Films with (110) faces compared by electron affinity and ionisation energy

For 10 films with (110) faces, the electron affinity and ionisation energy were computed with r2SCAN, using VASP 6.6.1. The results are given in the table.

\begin{tabular}{lrrrr}
\hline
crystal & crystal structure & film & electron affinity (eV) & ionisation energy (eV) \\
\hline
HfSnO4(110) & I4\_1md & 4.8 Å & 5.1 & 8.088 \\
InN(110) & zinc blende & 14.1 Å & 4.9 & 5.302 \\
InAgSe2(110) & I-42d & 12.9 Å & 4.7 & 5.826 \\
NaH(110) & rock salt & 11.9 Å & 0.9 & 4.312 \\
Pb3TeSe2(110) & P2/m & 11.4 Å & 4.1 & 4.814 \\
BiAsSe(110) & Pnma & 8.7 Å & 3.8 & 4.878 \\
TaP(110) & I4\_1md & 8.3 Å & 4.0 & 4.017 \\
C(110) & diamond & 13.8 Å, H-capped & 0.6 & 2.999 \\
ZnO(110) & P4\_2/mnm & 9.8 Å & 4.5 & 6.006 \\
AgGaS2(110) & I-42d & 6.1 Å & 3.8 & 6.171 \\
\hline
\end{tabular}

Looking at the ionisation energy column, the largest value is 8.088 eV for HfSnO4(110) and the smallest is 2.999 eV for C(110). Crystals with a larger electron affinity mostly have a higher ionisation energy as well, though this is a tendency and not a strict rule. InN(110) and AgGaS2(110) go against this trend. InN(110) has the larger electron affinity of the two (4.9 eV against 3.8 eV), yet its ionisation energy (5.302 eV) is lower than that of AgGaS2(110) (6.171 eV).